**Density of states near the Fermi level and maximum atomic spin moment in point defects in crystals that contain cobalt**

The following table gives density of states near the Fermi level and maximum atomic spin moment for 10 point defects in crystals that contain cobalt. Each value is a calculated one. The method is PBEsol, and the program is VASP 6.6.1.

```
crystal    crystal structure                               defect  DOS within 0.4 eV of the Fermi level (states/eV per atom)  max. spin moment of an atom (μB)
CoCu4                   C2/m                             4.17% Ni                                                       0.73                              1.36
VCoSb           half-Heusler           Mo-doped, cell of 24 atoms                                                       1.05                              1.30
Co5Cu                 Pmn2_1                                5% Fe                                                       1.01                              2.47
CsCoCl3             P6_3/mmc           Fe-doped, cell of 30 atoms                                                       0.65                              3.61
Mn2Co2N                 Cmmm            H-doped, cell of 25 atoms                                                       0.85                              2.49
SrCo2P2               I4/mmm                               10% Sb                                                       0.70                              0.41
CoCu5                   R-3m         Co vacancy, cell of 23 atoms                                                       0.72                              1.46
CoSi               CsCl type                             3.12% In                                                       0.73                              0.47
AlCoCu                  P3m1  Co-on-Al antisite, cell of 27 atoms                                                       0.86                              1.17
LiCo2S2O2                 Cm                                25% P                                                       0.53                              0.34
```

We find no clear link between the density of states near the Fermi level and the maximum atomic spin moment here. The maximum atomic spin moment is largest for Fe-doped CsCoCl3, at 3.61 μB. It is smallest for LiCo2S2O2 with 25% P, at 0.34 μB.